**Minimum direct gaps for a set of crystals of two elements: calculated values**

The table below lists the minimum direct gaps of 7 crystals of two elements, calculated with HSE06 in VASP. Prior to these calculations, all structures were relaxed with PBE+D3(BJ). The mean atomic mass is obtained from the composition and does not depend on the calculations.

| crystal | structure | minimum direct gap (eV) | mean atomic mass (u) |
|---|---|---|---|
| As2S3 | P2_1/c | 2.6 | 49.20 |
| SiSe2 | P2_1/c | 3.1 | 62.01 |
| AsI3 | P-31m | 2.5 | 113.91 |
| AlCl3 | C2/m | 6.7 | 33.33 |
| SiS2 | I-42d | 3.9 | 30.74 |
| InSe | P-6m2 | 1.0 | 96.90 |
| CdCl2 | P6_3mc | 5.0 | 61.10 |

As a rule, the crystals whose mean atomic mass is higher are those whose minimum direct gap is smaller. The tendency is not without exceptions. Not every pair follows the trend, however. SiSe2 has a higher mean atomic mass than As2S3, with 62.01 u compared with 49.20 u, but its minimum direct gap of 3.1 eV is larger than the 2.6 eV of As2S3. The largest minimum direct gap in the table belongs to AlCl3 (6.7 eV), the smallest to InSe (1.0 eV).